This entry gives the calculated volume per atom, minimum direct gap and Debye temperature for 10 crystals of four elements, obtained with r2SCAN in VASP 6.6.1.

| crystal | structure | volume per atom (Å³) | minimum direct gap (eV) | elastic Debye temperature (K) |
|---|---|---|---|---|
| Mg4SiSnO8 | F-43m | 10.4 | 4.0 | 694.15 |
| Hf2SiGeO8 | I-4m2 | 11.1 | 5.6 | 569.77 |
| TaNbIn2O8 | P2 | 12.1 | 4.1 | 460.80 |
| Rb2KAlF6 | Fm-3m | 16.2 | 7.6 | 326.61 |
| In2BAsP2 | I-4m2 | 21.2 | 0.2 | 337.52 |
| Al2GaSbP2 | P3m1 | 23.2 | 0.3 | 402.40 |
| GaIn2AsP2 | Cm | 24.7 | 0.8 | 316.18 |
| MgHgGe2As4 | I-4 | 25.0 | 0.3 | 265.09 |
| Cd3HgSeS3 | P3m1 | 26.5 | 0.5 | 190.86 |
| Cd4TeSeS2 | Pm | 28.5 | 0.7 | 190.93 |

The table shows a tendency for the volume per atom to be smaller when the Debye temperature is higher. One exception involves Al2GaSbP2 and Rb2KAlF6. The Debye temperature of Al2GaSbP2 (402.40 K) exceeds that of Rb2KAlF6 (326.61 K), while its volume per atom (23.2 Å³) is larger than that of Rb2KAlF6 (16.2 Å³). The 3 crystals that contain oxygen have a mean Debye temperature of 574.91 K, the others a mean of 289.94 K.